Calculated mean nearest-neighbour distance, minimum optical phonon frequency, minimum direct gap and electronic permittivity for crystals that contain tin

This table lists the mean nearest-neighbour distance, minimum optical phonon frequency, minimum direct gap and electronic permittivity of 11 crystals that contain tin, calculated with PBEsol in VASP 6.6.1.

<table>
<tr><th>crystal</th><th>structure</th><th>mean nearest-neighbour distance (Å)</th><th>min. optical phonon at Γ (cm⁻¹)</th><th>minimum direct gap (eV)</th><th>electronic relative permittivity</th></tr>
<tr><td>Si3SnO8</td><td>C2/m</td><td>1.808</td><td>173.10</td><td>3.317</td><td>3.75</td></tr>
<tr><td>Si5SnN8</td><td>R-3m</td><td>1.841</td><td>175.03</td><td>2.421</td><td>5.69</td></tr>
<tr><td>TiSnO4</td><td>I4_1/amd</td><td>1.844</td><td>-107.66</td><td>2.696</td><td>5.01</td></tr>
<tr><td>SiGeSn2O8</td><td>P2/m</td><td>1.883</td><td>124.53</td><td>1.430</td><td>4.33</td></tr>
<tr><td>HfGe2SnO8</td><td>Cmmm</td><td>1.932</td><td>87.85</td><td>1.772</td><td>4.61</td></tr>
<tr><td>CaSnF6</td><td>Fm-3m</td><td>2.012</td><td>-28.48</td><td>5.563</td><td>1.91</td></tr>
<tr><td>SnO2</td><td>I4_1/amd</td><td>2.065</td><td>144.27</td><td>1.864</td><td>4.18</td></tr>
<tr><td>SrZrTiSnO6</td><td>F-43m</td><td>2.136</td><td>-160.10</td><td>2.488</td><td>6.92</td></tr>
<tr><td>Sr4SnPbO8</td><td>C2/m</td><td>2.171</td><td>-62.37</td><td>2.154</td><td>4.34</td></tr>
<tr><td>SrSnO3</td><td>cubic perovskite</td><td>2.200</td><td>60.26</td><td>2.156</td><td>4.30</td></tr>
<tr><td>CaZr2SnO6</td><td>P4/mmm</td><td>2.218</td><td>-181.57</td><td>2.663</td><td>6.06</td></tr>
</table>

Within the table, the minimum optical phonon frequency is highest for Si5SnN8, at 175.03 cm⁻¹, and lowest for CaZr2SnO6, at -181.57 cm⁻¹. A larger mean nearest-neighbour distance goes, for most of the crystals, with a lower minimum optical phonon frequency. One case that departs from this is SnO2, whose mean nearest-neighbour distance of 2.065 Å exceeds the 1.844 Å of TiSnO4, while its minimum optical phonon frequency of 144.27 cm⁻¹ is higher than the -107.66 cm⁻¹ of TiSnO4. Averaged over the 3 crystals that contain silicon, the minimum optical phonon frequency is 157.55 cm⁻¹, while the remaining crystals average -30.97 cm⁻¹. Si5SnN8 and TiSnO4 have nearly the same mean nearest-neighbour distance (1.841 Å and 1.844 Å) but clearly different values of the minimum optical phonon frequency (175.03 cm⁻¹ and -107.66 cm⁻¹). The table reports imaginary phonon frequencies as negative values. A structure with one or more of these is not stable in the form listed. Users should be aware that some crystals in this set exist only on paper, and that calculations of this kind do not show whether every crystal can be made.